### Point defects in crystals that contain carbon, with outward shift of the neighbours and maximum shift of a host atom

We calculated the outward shift of the neighbours and maximum shift of a host atom of 11 point defects in crystals that contain carbon with MACE-MPA-0, using MACE. The table collects the results.

| crystal | crystal structure | defect | mean outward shift of neighbours (Å) | max. shift of a host atom (Å) |
|---|---|---|---|---|
| Hf2TaNbC4 | P2/m | Ta-on-Nb antisite, cell of 32 atoms | -0.02 | 0.02 |
| TiNbCN | P4/mmm | Ti-on-Nb antisite, cell of 32 atoms | -0.03 | 0.04 |
| TiTaAlC | P-3m1 | Ta vacancy, cell of 31 atoms | 0.00 | 0.07 |
| HfC | rock salt | Hf vacancy, cell of 31 atoms | 0.09 | 0.09 |
| Ti2SnC | P6_3/mmc | Ti vacancy, cell of 31 atoms | 0.10 | 0.10 |
| GeSiC2 | P3m1 | C vacancy (next to 4 Ge), −1% biaxial strain in the (0001) plane, cell of 31 atoms | -0.10 | 0.11 |
| Ti4ZnSiC2 | P-6m2 | Ti vacancy (site 2 of 2), cell of 31 atoms | 0.08 | 0.19 |
| Si4SnC5 | I-4 | Sn-on-Si antisite, cell of 30 atoms | 0.21 | 0.23 |
| NbVC2 | P-6m2 | Nb vacancy, cell of 35 atoms | 0.10 | 0.23 |
| Si7SnC8 | F-43m | C vacancy (next to 3 Si and 1 Sn), cell of 31 atoms | -0.06 | 0.45 |
| CaCO3 | R-3c | C vacancy, cell of 29 atoms | -0.47 | 1.12 |

Knowing the maximum shift of a host atom of a crystal in this table tells us little about its outward shift of the neighbours. The outward shift of the neighbours ranges from -0.47 Å for the C vacancy in CaCO3 up to 0.21 Å for the Sn-on-Si antisite in Si4SnC5.